Calculated values (PBE, VASP) of the distance to the site's neighbours, change in volume per atom and substitution energy are tabulated for 16 silver-doped crystals.

```
crystal     crystal structure                      defect  mean distance to neighbours (Å)  change in volume (%)  substitution energy (eV)
CoNi3Si8                 Cmmm  Ag-doped, cell of 24 atoms                           2.5236                   4.6                     3.398
Mg4SiGeO8                Ima2  Ag-doped, cell of 28 atoms                           2.2534                   3.5                     6.555
Al3NiCu                  P3m1  Ag-doped, cell of 30 atoms                           2.6790                   2.4                     1.977
Co                        fcc  Ag-doped, cell of 27 atoms                           2.5781                   2.3                     1.371
ZnGeO3                    R-3  Ag-doped, cell of 40 atoms                           2.1818                   1.9                     3.705
GaCuTe2                  R-3m  Ag-doped, cell of 28 atoms                           2.9021                   1.3                    -0.061
PdPt3Si4                   Pm  Ag-doped, cell of 32 atoms                           2.7353                   0.9                     2.032
SrZrGa4Pd4               P4mm  Ag-doped, cell of 30 atoms                           2.6926                   0.7                     1.052
SrCu2O2              I4_1/amd  Ag-doped, cell of 30 atoms                           2.8613                   0.2                     5.101
Au                        fcc  Ag-doped, cell of 27 atoms                           2.9309                  -0.1                    -0.185
InPt5P                 P4/mmm  Ag-doped, cell of 28 atoms                           2.8751                  -0.5                     1.515
Al2CdTe4             I4_1/amd  Ag-doped, cell of 28 atoms                           2.7800                  -1.1                     0.915
TlBi2                  P6/mmm  Ag-doped, cell of 36 atoms                           3.6171                  -1.2                     0.540
Hg2TeSe                   R3m  Ag-doped, cell of 28 atoms                           2.7154                  -1.3                     0.451
SnSe                rock salt  Ag-doped, cell of 32 atoms                           2.9562                  -2.0                     0.692
SnPb2S3                P2_1/m  Ag-doped, cell of 24 atoms                           2.8935                  -3.4                     1.372
```

Distance to the site's neighbours: maximum for Ag-doped TlBi2 (3.6171 Å), minimum for Ag-doped ZnGeO3 (2.1818 Å). A larger distance to the site's neighbours tends to go with a smaller change in volume per atom, though not in every case. An exception is Ag-doped GaCuTe2: its distance to the site's neighbours is larger than that of Ag-doped Hg2TeSe (2.9021 Å against 2.7154 Å), yet its change in volume per atom is larger (1.3 % against -1.3 %). Ag-doped TlBi2 and Ag-doped SnPb2S3 likewise depart from the tendency. The distance to the site's neighbours of Ag-doped TlBi2 is larger (3.6171 Å against 2.8935 Å), but its change in volume per atom, at -1.2 %, is larger than the -3.4 % of Ag-doped SnPb2S3. Mean distance to the site's neighbours: 2.4322 Å for the 3 crystals that contain oxygen, 2.8368 Å for all others.